Below are 10 single layers that contain sulfur with their density of states near the Fermi level and energy above the bulk, each calculated with PBE+D3(BJ) using VASP.

```
crystal   DOS within 0.2 eV of the Fermi level (states/eV per atom)  energy above the bulk (J/m²)
ZrTaS4                                                         0.35                          0.50
AuSbS2                                                         0.22                          0.60
NbPtSnS6                                                       0.35                          0.43
ReWS4                                                          0.49                          0.58
TaSnS4                                                         0.42                          0.40
TaSnSeS3                                                       0.39                          0.39
NbCrS4                                                         0.40                          0.55
ReW2MoS8                                                       0.53                          0.59
WS2                                                            0.22                          0.55
TiPdMoS6                                                       0.23                          0.57
```

Across these entries, energy above the bulk and density of states near the Fermi level vary without a clear connection.